## Results for crystals that contain sulfur: formation energy and volume per atom

The following table gives calculated values for 12 crystals that contain sulfur: the formation energy and volume per atom, obtained with AM05 in SIESTA.

```
crystal         structure  formation energy (eV/atom)  volume per atom (Å³)
Al6Cd4SO12          I-43m                       -2.30                15.280
LiCu4S4             P-3m1                       -0.38                15.322
Cd4Se3S              P3m1                       -0.57                27.807
Mg3Hg4Se5S2           R3m                       -0.70                27.442
Cu2S         antifluorite                        0.00                13.818
Hg4SeS3             P-43m                       -0.25                27.198
HgS              P4_2/mnm                       -0.26                27.237
Cd6Se5S              P3m1                       -0.55                27.608
Sr2ZrNbS2O4          I4/m                       -2.57                16.513
SnPb2TeS2            Imm2                       -0.43                28.389
Be2TeS              P-4m2                       -0.52                17.831
Ge3SeS2             P-3m1                       -0.26                20.446
```

With 0.00 eV/atom, the formation energy of Cu2S is the highest in the table. The formation energy of Sr2ZrNbS2O4, -2.57 eV/atom, is the lowest. The formation energy does not rise or fall with the volume per atom in any consistent manner here. Al6Cd4SO12 and LiCu4S4 have nearly the same volume per atom (15.280 Å³ and 15.322 Å³), but clearly different values of formation energy: -2.30 eV/atom and -0.38 eV/atom.